## Crystals of space group F-43m: calculated shear modulus and band gap

For 9 crystals of space group F-43m, the shear modulus and band gap were calculated in SIESTA 5.4.2 at the PBE level and are listed below. The mean atomic mass is not a calculated result. It follows directly from the formula.

| crystal | mean atomic mass (u) | shear modulus (GPa) | band gap (eV) |
|---|---|---|---|
| BaSrMgWO6 | 52.9 | 82.4 | 2.789 |
| Mg4SiSnO8 | 26.6 | 75.2 | 2.758 |
| HfZn4SnO8 | 49.1 | 46.9 | 0.950 |
| NaIn5S8 | 61.0 | 13.3 | 0.175 |
| LiMgPtSn | 86.3 | 42.3 | 0.000 |
| NaGaCd2 | 79.4 | 9.4 | 0.000 |
| NiCu2Sn | 76.1 | 25.6 | 0.000 |
| LiMgPdSn | 64.1 | 37.8 | 0.000 |
| LiMgAuSn | 86.7 | 17.6 | 0.000 |

Crystals with a higher shear modulus mostly have a larger band gap as well, though not in every case. One exception: LiMgPtSn has the higher shear modulus (42.3 GPa against 13.3 GPa for NaIn5S8), yet its band gap (0.000 eV) is smaller than that of NaIn5S8 (0.175 eV).

At the top of the shear modulus range sits BaSrMgWO6 with 82.4 GPa. At the bottom is NaGaCd2 with 9.4 GPa. Averaged over the 3 crystals that contain oxygen, the shear modulus is 68.2 GPa, against 24.3 GPa for the rest.